**Table of density and lattice parameter a for crystals of space group P6_3mc that contain oxygen**

The table lists the density and lattice parameter a of 6 crystals of space group P6_3mc that contain oxygen, calculated with LDA in VASP 6.6.1.

```
crystal  density (g/cm³)   a (Å)
K2SeO              3.159  4.6395
Na2SeO             3.363  4.1517
Li2SeO             3.627  3.6121
Li2SO              2.259  3.5453
Mg2ZnO3            3.909  3.2412
NbSeO              6.398  3.1694
```

Of the crystals listed, NbSeO has the highest density (6.398 g/cm³) and Li2SO the lowest (2.259 g/cm³). In general, the density is lower where the lattice parameter a is larger. Na2SeO and Li2SO run against this tendency. The lattice parameter a is 4.1517 Å for Na2SeO and 3.5453 Å for Li2SO, but the density of Na2SeO, 3.363 g/cm³, is higher than that of Li2SO, 2.259 g/cm³.